**Table of ionisation energy, electron affinity and minimum direct gap for films with (11-20) faces**

For 8 films with (11-20) faces, the ionisation energy, electron affinity and minimum direct gap were calculated with HSE06@PBE, using GPAW 26.7.0, and are collected in the table below. Before these calculations, the structures had been relaxed with PBEsol.

| crystal | crystal structure | film | ionisation energy (eV) | electron affinity (eV) | minimum direct gap (eV) |
|---|---|---|---|---|---|
| KLuF4(11-20) | R-3m | 5.8 Å | 10.55 | 1.7 | 8.97 |
| CaCdF4(11-20) | R-3m | 7.6 Å | 8.69 | 2.6 | 6.40 |
| ZnCd3Se4(11-20) | P3m1 | 4.2 Å | 6.54 | 3.4 | 3.12 |
| ZnSiN2(11-20) | R3m | 7.6 Å | 6.47 | 3.9 | 2.58 |
| GaP(11-20) | wurtzite | 3.8 Å | 6.29 | 3.6 | 2.75 |
| Ga2AsP(11-20) | P3m1 | 7.8 Å | 5.72 | 3.5 | 2.45 |
| SnC(11-20) | wurtzite | 7.1 Å, H-capped | 5.25 | 1.8 | 3.50 |
| Si2Ge(11-20) | P-3m1 | 7.8 Å, H-capped | 5.03 | 3.2 | 1.83 |

As a tendency, a higher ionisation energy goes with a larger minimum direct gap. A few crystals may depart from it. An exception can be seen in ZnSiN2(11-20) and SnC(11-20). With an ionisation energy of 6.47 eV against 5.25 eV, ZnSiN2(11-20) has the higher ionisation energy, and still its minimum direct gap is smaller: 2.58 eV against 3.50 eV for SnC(11-20). The minimum direct gap ranges from 1.83 eV for Si2Ge(11-20) to 8.97 eV for KLuF4(11-20).